## Formation energy and density in crystals that contain actinium, calculated values

We tabulate the formation energy and density for 10 crystals that contain actinium. Every entry was calculated. The method is r2SCAN, and the program is the unnamed code.

```
crystal       structure  formation energy (eV/atom)  density (g/cm³)
AcLa3        Cu3Au type                        0.01              6.8
AcLa7             Fm-3m                        0.01              6.6
Ac3Si          P6_3/mmc                       -0.10              8.5
Ac3In          P6_3/mmc                       -0.26              8.6
Ac2ZnGe         Heusler                       -0.46              8.3
Ac4LiHgGe2         R-3m                       -0.48              8.4
Ac4CuHgGe2         R-3m                       -0.49              9.2
Ac2ZnSn         Heusler                       -0.49              8.2
Ac4AsPH4Br2        C2/m                       -1.48              7.1
Ac4Br3ClO4         I4mm                       -3.40              7.5
```

The formation energy and the density seem unrelated in this set.